Below are 11 crystals that contain palladium. We calculated their volume per atom and density with LAK, using VASP 6.6.1. The mean atomic mass is taken from the formula. It is not a result of the calculations.

```
crystal,structure,volume per atom (Å³),mean atomic mass (u),density (g/cm³)
Li2PdO2,Immm,10.7,30.5,4.72
Cu3Pd,Cu3Au type,13.3,74.3,9.30
Ca2PdO3,Immm,13.6,39.1,4.76
CoPd3Si3Ge,Pm,14.8,66.9,7.53
PdPtIr2Si4,Pm,14.9,99.8,11.12
HfPd3,Cu3Au type,16.7,124.4,12.38
HfAlPd2,Heusler,16.9,104.6,10.26
In3Pd8Bi,P-6m2,18.6,117.1,10.45
LaPd2Si2,I4/mmm,19.0,81.6,7.15
PdSb,rock salt,22.7,114.1,8.35
Pd2BiSb,P-6m2,23.6,135.9,9.58
```

Crystals with a higher density tend to have a higher mean atomic mass as well. The trend is not strict. For PdPtIr2Si4 the density is 11.12 g/cm³, for Pd2BiSb it is 9.58 g/cm³. So PdPtIr2Si4 has the higher density. But the mean atomic mass of PdPtIr2Si4 (99.8 u) is lower than that of Pd2BiSb (135.9 u). The volume per atom is 23.6 Å³ for Pd2BiSb and 14.9 Å³ for PdPtIr2Si4. This explains why Pd2BiSb is less dense, even with heavier atoms. Density is mass per atom divided by volume per atom. The density is highest for HfPd3 (12.38 g/cm³) and lowest for Li2PdO2 (4.72 g/cm³).